Table of effective electron mass and minimum direct gap for crystals that contain aluminium

We list 14 crystals that contain aluminium in the table below. Each row shows the effective electron mass and minimum direct gap of one crystal. These values were computed with r2SCAN+D3(BJ)-ATM in the unnamed code.

| crystal | structure | electron mass (mₑ) | minimum direct gap (eV) |
|---|---|---|---|
| ZnAlPS | R3m | 0.368 | 2.6 |
| Sc2AlIn2N5 | R3m | 0.638 | 2.7 |
| SrAlGaSe4 | P4/nbm | 0.327 | 2.6 |
| AlIn5N6 | P31m | 0.082 | 0.6 |
| YSc2AlN4 | Cm | 0.303 | 1.7 |
| AlGaAu2O4 | R-3m | 0.465 | 2.2 |
| Al2SiGeO7 | Cm | 0.460 | 4.6 |
| Al6As5P | P31m | 0.310 | 2.4 |
| AlB3N4 | Imm2 | 0.739 | 3.4 |
| ZnAlNO | Pca2_1 | 0.307 | 2.8 |
| Ba2AlSbO6 | P4/mmm | 0.300 | 1.6 |
| Al3InN4 | P3m1 | 0.299 | 1.9 |
| AlCdNO | Pmc2_1 | 0.241 | 2.0 |
| LaAl2BiO6 | R32 | 0.327 | 3.4 |

The table shows a tendency. The effective electron mass mostly grows with the minimum direct gap. ZnAlNO and AlGaAu2O4 form an exception. ZnAlNO has the larger minimum direct gap of the two, with 2.8 eV against 2.2 eV. Its effective electron mass, however, is smaller, with 0.307 mₑ against 0.465 mₑ. Likewise, LaAl2BiO6 has a larger minimum direct gap than Sc2AlIn2N5, with 3.4 eV against 2.7 eV. Despite this, the effective electron mass of LaAl2BiO6 is smaller than that of Sc2AlIn2N5, with 0.327 mₑ against 0.638 mₑ. No crystal in the table has a minimum direct gap above that of Al2SiGeO7, which is 4.6 eV. None has a minimum direct gap below that of AlIn5N6, which is 0.6 eV. Of the crystals in the table, 3 contain indium. For these, the minimum direct gap averages 1.7 eV. For the rest, it averages 2.7 eV.